# Results for crystals that contain silicon: formation energy, density of states near the Fermi level, density and mean nearest-neighbour distance

Calculations with PBEsol in VASP gave the formation energy, density of states near the Fermi level, density and mean nearest-neighbour distance of the 10 crystals that contain silicon listed here.

| crystal | structure | formation energy (eV/atom) | DOS within 0.2 eV of the Fermi level (states/eV per atom) | density (g/cm³) | mean nearest-neighbour distance (Å) |
|---|---|---|---|---|---|
| AlSi2Se6 | C222 | -0.18 | 0.67 | 3.2 | 2.29 |
| SrSiCO | P3m1 | 0.04 | 0.95 | 3.5 | 2.01 |
| Ti3NbSi3Ge | Pm | -0.54 | 0.60 | 5.5 | 2.58 |
| TiTaSi4 | Amm2 | -0.52 | 0.43 | 6.6 | 2.50 |
| ZrNbCo4Si4 | C2/m | -0.76 | 0.50 | 6.9 | 2.32 |
| CoRuSi2 | P4mm | -0.51 | 0.61 | 7.5 | 2.32 |
| ZrHfNiSi2 | I-4m2 | -0.45 | 0.85 | 7.7 | 2.51 |
| NiPtSiGe | Pmc2_1 | -0.52 | 0.26 | 10.5 | 2.34 |
| Pd3Pt2IrSi3 | Pm | -0.66 | 0.25 | 12.8 | 2.40 |
| Pt4SiPb3 | Pm | -0.25 | 0.35 | 14.8 | 2.57 |

As a tendency, the density was lower for crystals with a higher density of states near the Fermi level. ZrHfNiSi2 and Ti3NbSi3Ge did not follow this tendency. ZrHfNiSi2 had the higher density of states near the Fermi level of the two (0.85 states/eV per atom against 0.60 states/eV per atom), but its density of 7.7 g/cm³ was higher than the 5.5 g/cm³ of Ti3NbSi3Ge. The comparison of CoRuSi2 with TiTaSi4 gave another exception. CoRuSi2 had the higher density of states near the Fermi level, at 0.61 states/eV per atom against 0.43 states/eV per atom, and yet its density was higher, at 7.5 g/cm³ against 6.6 g/cm³. Of all entries, the density of states near the Fermi level of SrSiCO was highest (0.95 states/eV per atom), and that of Pd3Pt2IrSi3 was lowest (0.25 states/eV per atom). The 3 crystals that contain platinum had a mean density of states near the Fermi level of 0.29 states/eV per atom, the others one of 0.66 states/eV per atom.